**Data set on crystals that contain strontium, with mean nearest-neighbour distance, Young's modulus and formation energy**

The values below were calculated, not measured. They cover mean nearest-neighbour distance, Young's modulus and formation energy for 19 crystals that contain strontium and were obtained with PET-OMAD-S in UPET.

| crystal | structure | mean nearest-neighbour distance (Å) | Young's modulus (GPa) | formation energy (eV/atom) |
|---|---|---|---|---|
| SrLa3 | Cu3Au type | 3.7535 | 19.9 | 0.1487 |
| Sr2InTlCd4 | R-3m | 3.2019 | 25.1 | -0.2584 |
| Sr2CaBi2 | P-3m1 | 3.3246 | 33.4 | -0.8800 |
| Sr5Br8Cl2 | P4/n | 3.0300 | 36.6 | -2.3424 |
| SrAl4 | I4/mmm | 2.7776 | 37.0 | -0.2094 |
| SrMgCuSb2 | P3m1 | 2.8373 | 37.7 | -0.4626 |
| Sr3PbTe4 | Pm-3m | 3.2840 | 50.2 | -1.3961 |
| Sr2VInS6 | Pmm2 | 2.4475 | 50.5 | -1.1835 |
| Sr3Zn6Sb3AsP2 | P31m | 2.6428 | 57.5 | -0.5462 |
| SrCaMg4Sb4 | C2/m | 2.9253 | 63.7 | -0.7499 |
| BaSrAlGa3 | P3m1 | 2.8524 | 65.2 | -0.4210 |
| SrMgSi | P4/nmm | 2.9431 | 77.5 | -0.4316 |
| SrCaNCl | R3m | 2.6030 | 86.8 | -1.5965 |
| SrMg4Si3 | P4/mmm | 2.7210 | 92.8 | -0.2910 |
| Sr3CaSi8 | C222 | 2.5856 | 94.6 | -0.4246 |
| Sr2HN | R-3m | 2.6230 | 105.0 | -0.7102 |
| SrAl2P2 | P6_3/mmc | 2.5544 | 109.7 | -0.7265 |
| SrB2C2 | I4/mcm | 1.7985 | 228.3 | -0.3113 |
| SrScB4C4 | P4/m | 1.7504 | 252.8 | -0.3116 |

The largest mean nearest-neighbour distance was found for SrLa3, at 3.7535 Å. The smallest mean nearest-neighbour distance was that of SrScB4C4, at 1.7504 Å. In most pairs of crystals, the one with the larger mean nearest-neighbour distance had the lower Young's modulus. The comparison of SrMg4Si3 with Sr2VInS6 ran the other way. With 2.7210 Å against 2.4475 Å, SrMg4Si3 had the larger mean nearest-neighbour distance, yet its Young's modulus of 92.8 GPa was higher than the 50.5 GPa of Sr2VInS6.